**Mean nearest-neighbour distance, maximum zone-centre phonon frequency without LO shift and formation energy across crystals that contain cobalt**

This table holds calculated values of mean nearest-neighbour distance, maximum zone-centre phonon frequency without LO shift and formation energy for 11 crystals that contain cobalt. The calculations used SevenNet-0 and were run in SevenNet 0.13.0.

| crystal | structure | mean nearest-neighbour distance (Å) | max. phonon at Γ, no LO shift (cm⁻¹) | formation energy (eV/atom) |
|---|---|---|---|---|
| Al6CoPt3 | P3m1 | 2.4952 | 322.0 | -0.87 |
| TiAl8Co4 | I4/mmm | 2.4899 | 400.0 | -0.54 |
| CoNiRuSi6 | I4mm | 2.3511 | 361.2 | -0.43 |
| FeCoNi2Si8 | Cm | 2.3150 | 371.7 | -0.43 |
| Co2PdSi6 | P-3m1 | 2.2974 | 410.0 | -0.42 |
| CoRe2B2 | P4/mbm | 2.1193 | 589.1 | -0.19 |
| CoNi2Sn6 | I4/mmm | 2.6976 | 148.4 | -0.16 |
| MnFe2Co2Ni7 | Amm2 | 2.4487 | 286.4 | -0.02 |
| MnCo3 | P-6m2 | 2.4373 | 307.0 | 0.03 |
| FeCo9 | P-6m2 | 2.4508 | 289.6 | 0.04 |
| CoNiRu2 | P-6m2 | 2.5309 | 297.9 | 0.14 |

At the top of the maximum zone-centre phonon frequency without LO shift range stands CoRe2B2 with 589.1 cm⁻¹. At the bottom stands CoNi2Sn6 with 148.4 cm⁻¹. The table shows a tendency for the mean nearest-neighbour distance to drop as the maximum zone-centre phonon frequency without LO shift rises.

Compare Al6CoPt3 and MnFe2Co2Ni7: the maximum zone-centre phonon frequency without LO shift is 322.0 cm⁻¹ for Al6CoPt3 and 286.4 cm⁻¹ for MnFe2Co2Ni7, while the mean nearest-neighbour distance is 2.4952 Å and 2.4487 Å. Against the tendency, the mean nearest-neighbour distance of Al6CoPt3 is larger. Likewise, TiAl8Co4 has a higher maximum zone-centre phonon frequency without LO shift than MnCo3 (400.0 cm⁻¹ against 307.0 cm⁻¹), and still its mean nearest-neighbour distance is larger: 2.4899 Å for TiAl8Co4, 2.4373 Å for MnCo3. Among the 5 crystals that contain nickel, the maximum zone-centre phonon frequency without LO shift averages 293.1 cm⁻¹. Outside this group the average is 386.3 cm⁻¹. It remains open from these calculations whether all of the crystals can be made, since some exist only on paper.